# Calculated band gap and lattice parameter a for crystals of space group Fm-3m that contain cadmium

For 6 crystals of space group Fm-3m that contain cadmium, band gap and lattice parameter a were computed using r2SCAN in GPAW 26.7.0, and the results are collected below.

| crystal | band gap (eV) | a (Å) |
|---|---|---|
| YCd3 | 0.000 | 7.12 |
| Mg2CdH6 | 0.000 | 6.95 |
| CdAu3 | 0.000 | 6.64 |
| MgCd2TeO6 | 0.676 | 7.74 |
| RbKCd2F6 | 3.815 | 8.80 |
| Li6CdCl8 | 4.902 | 10.38 |

In general, band gap and lattice parameter a go up together here, with a few departures. Of all entries, Li6CdCl8 has the largest lattice parameter a (10.38 Å) and CdAu3 the smallest (6.64 Å).